This covers 6 crystals of space group Pmmm. The net spin moment per atom, Drude plasma energy and minimum optical phonon frequency in the table were all obtained from PBE calculations in VASP 6.6.1.

| crystal | net moment per atom (μB) | Drude plasma energy (eV) | min. optical phonon at Γ (cm⁻¹) |
|---|---|---|---|
| AlCo2Ni | 0.68 | 4.8 | 161 |
| MnFeNiPt | 1.79 | 5.8 | 128 |
| Co2NiPd | 1.17 | 6.1 | 119 |
| Ni3Pd | 0.58 | 6.1 | 118 |
| Co2NiPt | 1.16 | 6.0 | 113 |
| CoNiPt2 | 0.83 | 6.2 | 81 |

At the top end for minimum optical phonon frequency is AlCo2Ni with 161 cm⁻¹. At the bottom is CoNiPt2 with 81 cm⁻¹. Going up in minimum optical phonon frequency, the Drude plasma energy mostly goes down: a higher minimum optical phonon frequency tends to come with a lower Drude plasma energy. It doesn't hold for Co2NiPd and Co2NiPt. With 119 cm⁻¹ against 113 cm⁻¹, Co2NiPd has the higher minimum optical phonon frequency of the two, yet its Drude plasma energy (6.1 eV) is higher than that of Co2NiPt (6.0 eV). The mean minimum optical phonon frequency is 107 cm⁻¹ among the 3 crystals that contain platinum and 133 cm⁻¹ among the remaining ones.